# Table of maximum atomic spin moment and mean nearest-neighbour distance for crystals that contain nickel

For 9 crystals that contain nickel, the maximum atomic spin moment and mean nearest-neighbour distance were calculated with LDA using CP2K 2026.2, and the results are given below.

```
crystal,structure,max. spin moment of an atom (μB),mean nearest-neighbour distance (Å)
NiSb2F12,P-1,1.7,1.910
NiI2,R-3m,1.1,2.671
AlNi3,Cu3Au type,0.2,2.458
RbNiF3,cubic perovskite,1.5,2.141
NiSb2O6,P-31m,1.6,2.021
CdNiO2,R-3m,1.4,2.132
ZnNi2O4,spinel,0.7,1.917
MnNi2Ge,Heusler,3.5,2.445
NaNiO2,C2/m,0.7,1.984
```

No clear tendency links the maximum atomic spin moment of these crystals to their mean nearest-neighbour distance. Of all entries, NiI2 has the largest mean nearest-neighbour distance, 2.671 Å, and NiSb2F12 the smallest, 1.910 Å.